We used UPET 0.3.1 with PET-OMAD-S to calculate the Debye temperature, elastic constant C11, elastic constant C33 and density of 9 crystals of three elements. The table shows what came out.

| crystal | structure | elastic Debye temperature (K) | C11 (GPa) | C33 (GPa) | density (g/cm³) |
|---|---|---|---|---|---|
| Ba5Br8Cl2 | P4/n | 155.10 | 45 | 23.40 | 4.541 |
| Cd3Te2S | I-4m2 | 168.43 | 70 | 54.04 | 5.612 |
| GaCuSe2 | I-42d | 264.93 | 89 | 88.38 | 5.627 |
| MgCdS2 | R3m | 255.89 | 86 | 90.84 | 3.529 |
| LiCoO2 | R-3m | 692.36 | 380 | 238.08 | 5.149 |
| ZrWC | P3m1 | 359.79 | 372 | 375.02 | 11.307 |
| Al2CuRu3 | P-3m1 | 447.00 | 364 | 398.98 | 9.016 |
| Zr2HfN3 | P-6m2 | 571.23 | 437 | 454.71 | 9.615 |
| Ta2SiC | P4/mmm | 379.12 | 342 | 468.37 | 12.097 |

Crystals with a higher elastic constant C11 mostly also have a higher Debye temperature. ZrWC and Al2CuRu3 depart from this pattern. The elastic constant C11 is higher for ZrWC (372 GPa) than for Al2CuRu3 (364 GPa), yet the Debye temperature of ZrWC, at 359.79 K, is lower than the 447.00 K found for Al2CuRu3.